# Calculated formation energy and volume per atom of crystals that contain carbon

Calculations with MACE-MPA-0 in MACE provided the formation energy and volume per atom of 11 crystals that contain carbon, which are presented in the following table. The mean atomic mass is determined by the formula of each crystal and is therefore independent of the calculations.

```
crystal,structure,mean atomic mass (u),formation energy (eV/atom),volume per atom (Å³)
Hf3CrC2N2,P4mm,80,-1.09,11.5
Ba3Zr3In2C2,P-4m2,94,0.11,26.8
HfTa2C3,Immm,96,-0.82,11.5
LiC6,P6/mmm,11,-0.12,8.5
Na6TeC,P-6m2,35,0.15,25.6
SnC,P6_3mc,65,0.74,16.1
TaVC2,R-3m,64,-0.53,10.1
Si9Sn2C,P3,42,0.16,20.5
Zr2NbC3,P-3m1,52,-0.79,12.5
W4GeC3,P-43m,106,0.65,15.5
Si4Ge2SnC3,P3m1,41,0.05,14.9
```

With a formation energy of 0.74 eV/atom, SnC stands at the top of the set. Hf3CrC2N2 stands at the bottom, with −1.09 eV/atom. For most pairs of crystals in the table, the one with the larger volume per atom also has the higher formation energy. One departure from the trend concerns Ba3Zr3In2C2 and SnC. With 26.8 Å³ against 16.1 Å³, Ba3Zr3In2C2 has the larger volume per atom, but its formation energy (0.11 eV/atom) is lower than that of SnC (0.74 eV/atom). Crystals that contain tin, 3 in number, show a mean formation energy of 0.32 eV/atom, while the others show −0.30 eV/atom.